Computed mean nearest-neighbour distance and Poisson's ratio for a set of crystals of space group C2/m

For 18 crystals of space group C2/m, the mean nearest-neighbour distance and Poisson's ratio were calculated with PBE+D3(BJ) in VASP 6.6.1. The values are given below.

```
crystal	mean nearest-neighbour distance (Å)	Poisson's ratio
La2GeI2	3.15	0.259
Sb4Te5Se	3.01	0.237
LiBiI4	3.00	0.260
Y2GeI2	2.97	0.239
BiBr3	2.89	0.287
LiBiBr4	2.78	0.269
AgAsBr4	2.70	0.296
As	2.69	0.291
CdHgCl4	2.67	0.338
LiAsBr4	2.66	0.261
Zr3Se4S2	2.61	0.209
InS	2.55	0.267
AsPSe3	2.47	0.184
GeSeS	2.45	0.266
ZrPtS4	2.45	0.278
PtSnS4	2.45	0.236
B2PN	1.56	0.227
CaMgH4O4	1.22	0.242
```

The Poisson's ratio of CdHgCl4, 0.338, is the highest Poisson's ratio in the table. At the other end stands AsPSe3 with 0.184. No tendency linking the Poisson's ratio to the mean nearest-neighbour distance can be made out from these values.

Averaged over the 4 crystals that contain selenium, the Poisson's ratio is 0.224. Over the remaining crystals it is 0.268. A clear difference in the Poisson's ratio (0.184 against 0.266) is found between AsPSe3 and GeSeS, despite almost equal mean nearest-neighbour distances (2.47 Å against 2.45 Å).